# Films with (0001) faces: mean nearest-neighbour distance and work function

The table lists the mean nearest-neighbour distance and work function of 20 films with (0001) faces, all calculated with PBE in CP2K 2026.2.

| crystal | crystal structure | film | mean nearest-neighbour distance (Å) | work function (eV) |
|---|---|---|---|---|
| Ca2La(0001) | – | 9 Å, Ca at the surface | 3.787 | 2.7 |
| LaSc2(0001) | – | 9 Å, Sc at the surface | 3.443 | 3.1 |
| Li(0001) | – | 10 Å, Li at the surface | 3.002 | 3.6 |
| Sc3Cd(0001) | P6_3/mmc | 7.8 Å | 3.134 | 3.7 |
| In(0001) | – | 8 Å, In at the surface | 3.302 | 3.8 |
| LiAg(0001) | – | 10 Å, Ag at the surface | 2.725 | 4.0 |
| CrW4(0001) | R-3m | 13.5 Å | 2.611 | 4.1 |
| NbSi2(0001) | P6_422 | 11.0 Å | 2.591 | 4.2 |
| TaGe2(0001) | P6_222 | 9.0 Å | 2.611 | 4.4 |
| Ta5Ge6As4(0001) | – | 11 Å, As at the surface | 2.657 | 4.4 |
| Ta5Si4Ge6(0001) | – | 11 Å, Si at the surface | 2.592 | 4.5 |
| WSi2(0001) | P6_422 | 8.9 Å | 2.496 | 4.5 |
| Al2In(0001) | – | 8 Å, Al at the surface | 3.088 | 4.6 |
| InGe2(0001) | – | 8 Å, Ge at the surface | 3.076 | 4.6 |
| GaCu6Sn(0001) | – | 8 Å, Ga at the surface | 2.668 | 4.7 |
| Te(0001) | – | 14 Å, Te at the surface | 2.865 | 4.7 |
| NiSi2(0001) | CdI2 type | 5.3 Å | 2.451 | 5.2 |
| Te5S2(0001) | – | 14 Å, S at the surface | 2.600 | 5.4 |
| Ge3Cl(0001) | – | 10 Å, H-capped, Cl at the surface | 2.333 | 5.9 |
| Ge3F(0001) | – | 10 Å, H-capped, F at the surface | 2.122 | 7.1 |

No crystal in the table exceeds the work function of Ge3F(0001), and none falls below that of Ca2La(0001). The work function and the mean nearest-neighbour distance tend to move in opposite directions. Where the work function is larger, the mean nearest-neighbour distance is mostly smaller. Te(0001) and NbSi2(0001) go against this tendency. Te(0001) has the larger work function (4.7 eV against 4.2 eV), yet its mean nearest-neighbour distance, 2.865 Å, is larger than that of NbSi2(0001), 2.591 Å. Al2In(0001) and CrW4(0001) do not follow the tendency either. Al2In(0001) reaches the larger work function of the two (4.6 eV against 4.1 eV), yet its mean nearest-neighbour distance (3.088 Å) is larger than that of CrW4(0001) (2.611 Å).